## Table of density of states near the Fermi level, surface energy and mean nearest-neighbour distance: films with (11-20) faces that contain zirconium

For this sheet I ran r2SCAN calculations in VASP on 14 films with (11-20) faces that contain zirconium. The table gives the resulting density of states near the Fermi level, surface energy and mean nearest-neighbour distance.

| crystal | crystal structure | film | DOS within 0.2 eV of the Fermi level (states/eV per atom) | surface energy (J/m²) | mean nearest-neighbour distance (Å) |
|---|---|---|---|---|---|
| ZrHfN2(11-20) | P-6m2 | 9.4 Å | 0.4 | 2.62 | 2.1702 |
| ZrHfSe4(11-20) | R-3m | 7.4 Å | 0.2 | 0.32 | 2.6398 |
| ZrTi2(11-20) | P-6m2 | 9.4 Å | 1.5 | 2.01 | 2.7765 |
| ZrB2(11-20) | P6/mmm | 4.7 Å | 0.3 | 3.40 | 2.0097 |
| ZrHf2CN(11-20) | R3m | 4.9 Å | 0.8 | 2.77 | 2.1126 |
| Zr2CS(11-20) | P6_3/mmc | 5.1 Å | 0.5 | 2.29 | 2.3298 |
| MgZr(11-20) | R-3m | 7.6 Å | 1.0 | 1.43 | 2.9583 |
| SrZrPI(11-20) | R3m | 6.1 Å | 0.6 | 0.61 | 2.7769 |
| ZrNbC2(11-20) | R-3m | 8.0 Å | 0.3 | 3.24 | 2.1726 |
| Zr2CN(11-20) | R-3m | 6.5 Å | 0.5 | 3.14 | 2.1555 |
| ZrTiN2(11-20) | P-6m2 | 6.1 Å | 0.4 | 2.48 | 2.0390 |
| ZrBeB(11-20) | P-6m2 | 5.1 Å | 0.4 | 3.03 | 2.0709 |
| Zr2Ti2C3N(11-20) | R-3m | 4.7 Å | 0.4 | 3.37 | 2.1516 |
| ZrVC2(11-20) | R-3m | 6.2 Å | 0.4 | 2.80 | 1.9974 |

The surface energy is highest for ZrB2(11-20), with 3.40 J/m², and lowest for ZrHfSe4(11-20), with 0.32 J/m². In most cases, the crystal with the higher surface energy has the smaller mean nearest-neighbour distance. I note an exception in ZrNbC2(11-20) and ZrTiN2(11-20): ZrNbC2(11-20) has the higher surface energy (3.24 J/m², against 2.48 J/m² for ZrTiN2(11-20)), while its mean nearest-neighbour distance of 2.1726 Å is larger than the 2.0390 Å of ZrTiN2(11-20). Comparing Zr2Ti2C3N(11-20) with ZrVC2(11-20) gives another exception: although Zr2Ti2C3N(11-20) has the higher surface energy, 3.37 J/m² against 2.80 J/m², its mean nearest-neighbour distance (2.1516 Å) is larger than that of ZrVC2(11-20) (1.9974 Å). The 6 crystals that contain carbon have a mean surface energy of 2.94 J/m². For the others the mean is 1.99 J/m².